I calculated the band gap, Poisson's ratio, static permittivity and refractive index for 12 crystals of space group Cc with PBEsol, using VASP, and put the results in the table below.

| crystal | band gap (eV) | Poisson's ratio | static relative permittivity | long-wavelength refractive index |
|---|---|---|---|---|
| SiO2 | 5.6 | 0.050 | 3.9 | 1.485 |
| ZrSiN2O | 3.4 | 0.338 | 9.2 | 2.098 |
| TiSiN2O | 2.5 | 0.319 | 9.0 | 2.197 |
| TiGeN2O | 2.6 | 0.300 | 9.3 | 2.217 |
| Si2CSO | 2.7 | 0.154 | 8.8 | 2.307 |
| AlGaS3 | 2.2 | 0.216 | 9.9 | 2.380 |
| In2S3 | 1.6 | 0.265 | 11.4 | 2.495 |
| AlGaSe3 | 1.5 | 0.235 | 10.9 | 2.733 |
| ZnBeCdTe3 | 1.5 | 0.297 | 10.9 | 2.918 |
| Al3AsP2 | 1.4 | 0.274 | 10.9 | 2.954 |
| SiGeP2O | 1.0 | 0.133 | 12.2 | 3.022 |
| Ti2N2O | 1.4 | 0.317 | 53.8 | 3.482 |

The refractive index and the band gap tend to move in opposite directions here. Where the refractive index is higher, the band gap is usually smaller. A case that breaks the pattern is Si2CSO. Its refractive index is higher than that of TiSiN2O (2.307 vs. 2.197), and still its band gap is larger, 2.7 eV against 2.5 eV for TiSiN2O. Split the table by whether the crystals contain silicon: the 5 that do average 2.222 in refractive index, the others 2.740. The refractive index ranges from 1.485 for SiO2 up to 3.482 for Ti2N2O.

Calculations of this kind can't show whether all of these crystals can be made. A few of them exist only on paper so far.